**Calculated minimum direct gap, minimum optical phonon frequency and density for crystals that contain germanium**

Below you find the minimum direct gap, minimum optical phonon frequency and density of 10 crystals that contain germanium. None of these values were measured. They were calculated with optB88-vdW in CP2K.

| crystal | structure | minimum direct gap (eV) | min. optical phonon at Γ (cm⁻¹) | density (g/cm³) |
|---|---|---|---|---|
| Si5Ge3 | Cmm2 | 0.558 | 95.0 | 3.437 |
| CdGeP2 | I-42d | 0.476 | 60.0 | 4.364 |
| Ge3I4Br2 | P-3m1 | 1.103 | -26.9 | 4.635 |
| Ge3SnSe2S2 | Pm | 1.150 | 29.9 | 4.674 |
| GeSnO2 | P4mm | 2.416 | -58.2 | 5.332 |
| Ge3PbSe2S2 | Imm2 | 0.759 | -130.1 | 5.428 |
| Y2Ge2Te5 | P-3m1 | 1.005 | -43.3 | 5.515 |
| GeSnTeSe | R3m | 0.593 | 56.8 | 5.555 |
| Ge2Sb2Te5 | P-3m1 | 0.471 | -61.8 | 5.960 |
| ZrGeN2 | R-3m | 1.225 | -148.3 | 5.968 |

The minimum optical phonon frequency is highest for Si5Ge3. Its value is 95.0 cm⁻¹. The minimum optical phonon frequency is lowest for ZrGeN2. Its value is -148.3 cm⁻¹. The density and the minimum optical phonon frequency tend to move in opposite directions. Where the density is higher, the minimum optical phonon frequency is usually lower. A few crystals may not follow this. Here is one exception. The density of GeSnTeSe is 5.555 g/cm³, and that of GeSnO2 is 5.332 g/cm³. So GeSnTeSe has the higher density. But the minimum optical phonon frequency of GeSnTeSe is higher: 56.8 cm⁻¹, compared with -58.2 cm⁻¹ for GeSnO2.

Check the table for negative phonon frequencies first. A negative number marks an imaginary frequency. If the table has one, the structure is not stable as it stands. Calculations like these cannot tell us whether every one of these crystals can be made. Some of them exist only on paper.